The table below lists the shear modulus and effective hole mass of 11 crystals of space group Cm, calculated with PBEsol in the unnamed plane-wave code.

```json
[
  {"crystal": "TaNbAl2O8", "shear modulus (GPa)": 80, "hole mass (mₑ)": 2.78},
  {"crystal": "KLi3Tl2I3Br3", "shear modulus (GPa)": 9, "hole mass (mₑ)": 0.84},
  {"crystal": "ZrTiPb2O6", "shear modulus (GPa)": 32, "hole mass (mₑ)": 0.52},
  {"crystal": "Mg4Zn2Te3S3", "shear modulus (GPa)": 17, "hole mass (mₑ)": 0.39},
  {"crystal": "ZnBe2CdTeSe3", "shear modulus (GPa)": 31, "hole mass (mₑ)": 0.28},
  {"crystal": "AlInBP3", "shear modulus (GPa)": 54, "hole mass (mₑ)": 0.28},
  {"crystal": "Al3GaSbAs2P", "shear modulus (GPa)": 38, "hole mass (mₑ)": 0.19},
  {"crystal": "Si9Ge2Sn", "shear modulus (GPa)": 55, "hole mass (mₑ)": 0.17},
  {"crystal": "Al2GaSb2As", "shear modulus (GPa)": 33, "hole mass (mₑ)": 0.14},
  {"crystal": "Al2GaInSb2AsP", "shear modulus (GPa)": 32, "hole mass (mₑ)": 0.13},
  {"crystal": "Al2GaCd3Sb3Te3", "shear modulus (GPa)": 21, "hole mass (mₑ)": 0.12}
]
```

The effective hole mass and the shear modulus appear to vary independently here. The 3 crystals that contain tellurium have a mean shear modulus of 23 GPa, compared with 42 GPa for the rest.